The table lists the lattice parameter a and net spin moment per atom of 13 crystals of space group P3m1, calculated with PBE+D3(BJ) in VASP.

| crystal | a (Å) | net moment per atom (μB) |
|---|---|---|
| V2Te3Se | 3.4773 | 0.282 |
| VPd2Te4Se2 | 3.8529 | 0.182 |
| VSbSe4 | 3.6235 | 0.181 |
| HfVSe3S | 3.5232 | 0.171 |
| VSnS4 | 3.4706 | 0.167 |
| V2Pt3Se9S | 3.6482 | 0.166 |
| V2W2Se5S3 | 3.2322 | 0.132 |
| VSn2Se3S3 | 3.6179 | 0.115 |
| V2Pt2TeS7 | 3.2639 | 0.104 |
| Nb2Mo2Te3Se5 | 3.4226 | 0.085 |
| VW3Se8 | 3.2906 | 0.069 |
| VW3SeS7 | 3.1644 | 0.068 |
| VW3Te4S4 | 3.3234 | 0.059 |

Across the table, net spin moment per atom and lattice parameter a largely rise together. V2Te3Se and V2Pt3Se9S do not follow this: V2Te3Se has the larger net spin moment per atom (0.282 μB against 0.166 μB), but its lattice parameter a is smaller (3.4773 Å against 3.6482 Å). A further exception: VSnS4 has the larger net spin moment per atom (0.167 μB against 0.115 μB for VSn2Se3S3), yet its lattice parameter a is smaller (3.4706 Å against 3.6179 Å).